For 13 crystals that contain iridium we calculated elastic constant C33, bulk modulus and elastic constant C44 with PBEsol, using the unnamed code, and collected the results in the table.

```
crystal            C33 (GPa)  bulk modulus (GPa)  C44 (GPa)
TiIr3 (I4/mmm)           508               320.9      228.6
TaAlIr2 (P4/mmm)         424               273.2      163.8
NbIr (P4/mmm)            472               281.6      147.6
Ir3Ge (I4/mcm)           499               312.0      112.5
YIr5 (P6/mmm)            543               259.8      106.8
Co3IrSi4 (R3)            425               247.1      105.7
NbAl5Ir2 (I4/mmm)        252               165.7      103.4
Cu2RhIr (P3m1)           376               238.9       77.2
TiAl5Ir (P4/mmm)         221               125.5       71.5
IrSn (P6/mmm)            321               175.4       70.8
Al4CoIr2 (R-3m)          278               183.3       63.6
Ni2Ir2SiGe (P4mm)        391               248.4       46.2
NiIrSn4 (P4/mmm)         174               111.2       37.7
```

Of all entries, TiIr3 has the highest bulk modulus (320.9 GPa) and NiIrSn4 the lowest bulk modulus (111.2 GPa). There is a tendency for the bulk modulus to be higher in crystals whose elastic constant C33 is higher. The tendency does not hold for YIr5 and NbIr. The elastic constant C33 of YIr5 is higher, at 543 GPa against 472 GPa, but its bulk modulus is lower: 259.8 GPa against 281.6 GPa.